Below you will find Fermi velocity and net spin moment per atom of 10 crystals that contain cobalt. The numbers come from r2SCAN calculations run in VASP. All structures used here come from an earlier relaxation with PBE.

| crystal | structure | mean Fermi velocity (×10⁵ m/s) | net moment per atom (μB) |
|---|---|---|---|
| Co2Ir | I4/mmm | 4.2 | 1.512 |
| CoMo3 | P4/mmm | 4.6 | 0.619 |
| Co3Rh | Cu3Au type | 4.1 | 1.710 |
| Al2CoCu | P-6m2 | 4.4 | 0.196 |
| Co3Ru | P-6m2 | 3.3 | 1.502 |
| Fe2CoPd | P2/m | 3.4 | 2.029 |
| CoPd | CsCl type | 4.1 | 1.196 |
| Co3Ru | C2/m | 3.7 | 1.653 |
| Mn3Co | P4/mmm | 2.8 | 2.819 |
| AlInCoCu | P4mm | 7.2 | 0.178 |

Sorting by net spin moment per atom mostly sorts by Fermi velocity in reverse: crystals with a larger net spin moment per atom generally show a lower Fermi velocity. Co3Rh and Co3Ru (P-6m2) are a case where it does not hold. Co3Rh has 1.710 μB for net spin moment per atom and Co3Ru (P-6m2) has 1.502 μB, yet the Fermi velocity of Co3Rh is higher, at 4.1 ×10⁵ m/s against 3.3 ×10⁵ m/s.